## Films with (11-20) faces that contain oxygen: band gap and electron affinity

The table below lists the band gap and electron affinity of 13 films with (11-20) faces that contain oxygen, all calculated with HSE06 in the unnamed plane-wave code.

| crystal | crystal structure | film | band gap (eV) | electron affinity (eV) |
|---|---|---|---|---|
| SrTa2O6(11-20) | P-31m | 7.9 Å | 5.91 | 2.6 |
| CoAs2O6(11-20) | P-31m | 9.6 Å | 3.59 | 4.8 |
| Sc6TeO12(11-20) | R-3 | 9.2 Å | 4.66 | 1.5 |
| In2O3(11-20) | R-3c | 8.3 Å | 2.09 | 5.4 |
| La2MgMnO6(11-20) | R-3 | 11.0 Å | 3.23 | 3.7 |
| Sr2ScBiO6(11-20) | R-3 | 8.7 Å | 2.76 | 4.1 |
| CdSnO3(11-20) | R3c | 8.3 Å | 2.22 | 5.2 |
| CuScO2(11-20) | R-3m | 4.8 Å | 3.30 | 1.6 |
| ZnSiO3(11-20) | R-3 | 7.1 Å | 4.70 | 3.4 |
| Y2ZnNiO6(11-20) | R-3 | 5.4 Å | 2.00 | 5.3 |
| MgTiO3(11-20) | R3c | 7.6 Å | 4.77 | 3.3 |
| La2MgHfO6(11-20) | R-3 | 11.4 Å | 5.17 | 1.5 |
| CaSnO3(11-20) | R-3 | 11.0 Å | 3.97 | 3.3 |

Among the crystals in the table, SrTa2O6(11-20) has the largest band gap, at 5.91 eV, and Y2ZnNiO6(11-20) the smallest, at 2.00 eV. In general, the electron affinity is smaller where the band gap is larger, with some exceptions. A case that does not fit is that of ZnSiO3(11-20) and CuScO2(11-20). The band gap is 4.70 eV for ZnSiO3(11-20) and 3.30 eV for CuScO2(11-20), and the electron affinity is 3.4 eV and 1.6 eV, so the crystal with the larger band gap here has the larger electron affinity. Although Sc6TeO12(11-20) and ZnSiO3(11-20) are almost equal in band gap, at 4.66 eV and 4.70 eV, their electron affinity differs markedly: 1.5 eV against 3.4 eV.